**Outward shift of the neighbours, maximum shift of a host atom and defect formation energy for a set of point defects in crystals that contain germanium**

Below you will find 11 point defects in crystals that contain germanium, together with their outward shift of the neighbours, maximum shift of a host atom and defect formation energy. These numbers were calculated using UPET and PET-MAD-S 1.6.

| crystal | crystal structure | defect | mean outward shift of neighbours (Å) | max. shift of a host atom (Å) | defect formation energy (eV) |
|---|---|---|---|---|---|
| Si4Ge | R-3m | Si-on-Ge antisite, cell of 30 atoms | -0.039 | 0.043 | 0.0 |
| SiGe4 | C2/m | Si-on-Ge antisite (site 3 of 4), cell of 30 atoms | -0.046 | 0.048 | 0.0 |
| BaAlGe | P-6m2 | Ge-on-Al antisite, cell of 24 atoms | 0.058 | 0.058 | 0.0 |
| Ti5Ge3 | P6_3/mcm | Ti vacancy (8-fold site), cell of 31 atoms | -0.047 | 0.078 | 2.4 |
| Si3Ge2Sn | P3m1 | Si-on-Sn antisite, cell of 24 atoms | -0.165 | 0.202 | -0.4 |
| Si2Ge3Sn | P3m1 | Si vacancy (site 2 of 2), cell of 23 atoms | -0.236 | 0.370 | 2.6 |
| SiGe9 | R3m | Ge vacancy (site 7 of 9), cell of 29 atoms | -0.336 | 0.409 | 2.7 |
| Si5Ge | I-4m2 | Ge vacancy, cell of 29 atoms | -0.358 | 0.434 | 3.8 |
| SiGe2Sn | R3m | Sn vacancy, cell of 27 atoms | -0.500 | 0.618 | 2.2 |
| Si7Ge | R3m | Si vacancy (site 6 of 7), cell of 31 atoms | 0.181 | 0.816 | 3.4 |
| SiGe2 | P3m1 | Si vacancy (site 4 of 4), cell of 35 atoms | -0.535 | 1.918 | 2.7 |

As a rule, crystals with a higher defect formation energy also have a larger maximum shift of a host atom, though there are exceptions. Compare the Ge vacancy in Si5Ge with the Si vacancy in SiGe2. Although the Ge vacancy in Si5Ge has the higher defect formation energy of the two (3.8 eV and 2.7 eV), its maximum shift of a host atom of 0.434 Å is smaller than the 1.918 Å of the Si vacancy in SiGe2. The defect formation energy ranges from -0.4 eV for the Si-on-Sn antisite in Si3Ge2Sn up to 3.8 eV for the Ge vacancy in Si5Ge.

The defect energies are for neutral defects, with atoms exchanged with the pure elements.